For 15 aluminium vacancies we calculated the maximum shift of a host atom, defect formation energy and outward shift of the neighbours with PET-OMat-S, using UPET, and collected the results in the table below.

| crystal | crystal structure | defect | max. shift of a host atom (Å) | defect formation energy (eV) | mean outward shift of neighbours (Å) |
|---|---|---|---|---|---|
| Mg2AlIn | P2/m | Al vacancy, cell of 31 atoms | 0.25 | 0.45 | 0.047 |
| SrAl4 | I4/mmm | Al vacancy (4-fold site), cell of 24 atoms | 0.11 | 0.71 | -0.070 |
| AlCu | P-1 | Al vacancy (next to 6 Al and 6 Cu), cell of 29 atoms | 0.13 | 0.98 | -0.051 |
| Al10WMo | P312 | Al vacancy (site 3 of 5), cell of 35 atoms | 0.10 | 1.51 | -0.028 |
| Al4CoIr2 | R-3m | Al vacancy (11-fold site), cell of 27 atoms | 0.06 | 3.46 | -0.017 |
| GaAlAs2 | P3m1 | Al vacancy (site 2 of 3), cell of 35 atoms | 0.20 | 3.62 | -0.157 |
| AlGa2As2P | P3m1 | Al vacancy, cell of 23 atoms | 0.17 | 3.72 | -0.107 |
| Al8AsP7 | Pmm2 | Al vacancy (site 5 of 6), cell of 31 atoms | 0.87 | 4.10 | 0.366 |
| Al2AsP | R3m | Al vacancy (next to 1 As and 3 P), cell of 27 atoms | 0.14 | 4.89 | -0.043 |
| GaAlP2 | Pmn2_1 | Al vacancy, cell of 31 atoms | 0.09 | 5.00 | -0.082 |
| ScAlN2 | P3m1 | Al vacancy, cell of 35 atoms | 0.43 | 8.39 | 0.358 |
| YAlO3 | R32 | Al vacancy, cell of 39 atoms | 1.21 | 8.60 | 0.279 |
| LaAlO3 | Cmcm | Al vacancy (site 2 of 2), cell of 29 atoms | 0.32 | 11.69 | 0.158 |
| AlGaO3 | Cm | Al vacancy (6-fold site), cell of 29 atoms | 0.41 | 11.97 | 0.252 |
| Al2O3 | C2/m | Al vacancy (6-fold site), cell of 29 atoms | 0.35 | 12.27 | 0.213 |

The Al vacancy in Al8AsP7 has the largest outward shift of the neighbours in the table, at 0.366 Å. The smallest outward shift of the neighbours belongs to the Al vacancy in GaAlAs2, at -0.157 Å. As a rule, the maximum shift of a host atom is larger where the outward shift of the neighbours is larger. This is a tendency, not a strict law. Compare the Al vacancy in Al4CoIr2 with the Al vacancy in GaAlAs2. Although the Al vacancy in Al4CoIr2 has the larger outward shift of the neighbours (-0.017 Å, against -0.157 Å), its maximum shift of a host atom of 0.06 Å is smaller than the 0.20 Å of the Al vacancy in GaAlAs2. Averaging the outward shift of the neighbours over the 4 crystals that contain oxygen gives 0.226 Å. The same average over the other crystals gives 0.020 Å. Only neutral defects are included, and the energies assume atoms are exchanged with the pure elements.